# The mean nearest-neighbour distance, band gap and density of crystals that contain potassium

The following table gives calculated values for 8 crystals that contain potassium: the mean nearest-neighbour distance, band gap and density, obtained with r2SCAN in VASP 6.6.1.

| crystal | mean nearest-neighbour distance (Å) | band gap (eV) | density (g/cm³) |
|---|---|---|---|
| KTiTlF6 (P3m1) | 2.096 | 3.88 | 4.89 |
| KAgO (I4/mmm) | 2.261 | 1.88 | 4.10 |
| K2SnPbF6 (P4/mmm) | 2.529 | 2.30 | 4.08 |
| KLiSn4Br10 (I422) | 2.866 | 2.59 | 4.39 |
| KP2 (cubic Laves) | 2.934 | 0.00 | 2.78 |
| K2SnI6 (P4/mnc) | 3.076 | 0.94 | 4.16 |
| KSn2 (cubic Laves) | 3.394 | 0.00 | 4.91 |
| KLi3 (Fm-3m) | 3.501 | 0.00 | 0.75 |

There is a general trend in the table. When the band gap is larger, the mean nearest-neighbour distance is in most cases smaller. The trend does not hold for KLiSn4Br10 and KAgO. Although KLiSn4Br10 has the larger band gap, 2.59 eV compared with 1.88 eV, its mean nearest-neighbour distance of 2.866 Å is larger than that of KAgO, 2.261 Å.